# Films with (001) faces: work function, maximum atomic spin moment and density of states near the Fermi level from calculations

Let's start with the table. It holds the work function, maximum atomic spin moment and density of states near the Fermi level of 9 films with (001) faces, all computed with PBE in SIESTA 5.4.2. Before any of this, the structures had already been relaxed with PBEsol.

| crystal | crystal structure | film | work function (eV) | max. spin moment of an atom (μB) | DOS within 0.2 eV of the Fermi level (states/eV per atom) |
|---|---|---|---|---|---|
| MnSe(001) | rock salt | 13.1 Å | 3.919 | 4.460 | 0.58 |
| MnCoSi(001) | Pnma | 10.2 Å | 3.929 | 3.657 | 0.77 |
| CoCu3(001) | Cmcm | 7.0 Å | 4.412 | 1.732 | 0.83 |
| Fe2C(001) | Pnnm | 7.0 Å | 4.165 | 2.237 | 0.84 |
| MnFe2Ni3(001) | P2/m | 18.2 Å | 4.597 | 2.898 | 0.89 |
| Co2Cu(001) | P2/m | 12.1 Å | 4.887 | 1.739 | 1.03 |
| Fe2Ni3(001) | – | 9 Å, Fe at the surface | 4.388 | 2.824 | 1.22 |
| Co(001) | Fd-3m | 4.3 Å | 3.950 | 1.847 | 1.33 |
| Ni3Ru2(001) | – | 9 Å, Ru at the surface | 5.045 | 0.523 | 1.58 |

As a rough pattern, crystals with a larger work function tend to have a smaller maximum atomic spin moment, though not every pair follows it. MnFe2Ni3(001) and Co(001) go against the trend. MnFe2Ni3(001) has the larger work function of the two (4.597 eV versus 3.950 eV), but its maximum atomic spin moment of 2.898 μB is larger than the 1.847 μB we get for Co(001). A quick split helps here: the 3 crystals that contain nickel come to 4.677 eV in mean work function, the others to 4.210 eV. For MnCoSi(001) and Co(001) the work function is almost equal, 3.929 eV versus 3.950 eV. The maximum atomic spin moment is not: 3.657 μB versus 1.847 μB. The work function spans from 3.919 eV for MnSe(001) up to 5.045 eV for Ni3Ru2(001).